This section collects density, volume per atom and formation energy for 12 crystals that contain phosphorus. The values are results of PBEsol calculations carried out with VASP.

| crystal | density (g/cm³) | volume per atom (Å³) | formation energy (eV/atom) |
|---|---|---|---|
| AlGa5P4N2 (Cm) | 4.33 | 16.85 | -0.35 |
| In4SbAsP2 (P-4m2) | 5.27 | 28.27 | -0.14 |
| CeRh2P2 (P4/nmm) | 8.52 | 15.89 | -1.19 |
| TaNb2P3 (C2/m) | 8.08 | 15.74 | -0.67 |
| GaIn4BAs3P3 (Cm) | 5.16 | 23.01 | -0.12 |
| Cu2PSe (R-3m) | 6.64 | 14.81 | 0.04 |
| Ca2InPO2 (I4/mmm) | 4.09 | 17.44 | -1.76 |
| TaNb4P5 (Amm2) | 7.55 | 15.56 | -1.08 |
| BaCu2AsP (P4mm) | 5.34 | 23.04 | -0.35 |
| Y2PBr2Cl (P4/mmm) | 4.05 | 27.62 | -1.66 |
| P3Se2S (P-3m1) | 4.50 | 17.42 | 0.23 |
| Nb4AsP3 (Cc) | 7.03 | 15.93 | -1.01 |

The volume per atom ranges from 14.81 Å³ for Cu2PSe to 28.27 Å³ for In4SbAsP2. There is a general tendency for the density to be lower in crystals whose volume per atom is larger. An exception is found in In4SbAsP2 and Ca2InPO2. The volume per atom is 28.27 Å³ for In4SbAsP2 and 17.44 Å³ for Ca2InPO2, so In4SbAsP2 has the larger volume per atom, while its density, 5.27 g/cm³, is higher than that of Ca2InPO2, 4.09 g/cm³. Since density equals mean atomic mass over volume per atom, In4SbAsP2 can be denser than Ca2InPO2 despite having more volume per atom. This is the case here, because its atoms weigh 90 u on average against 43 u for Ca2InPO2. The 4 crystals that contain arsenic have a mean volume per atom of 22.56 Å³, the others one of 17.67 Å³.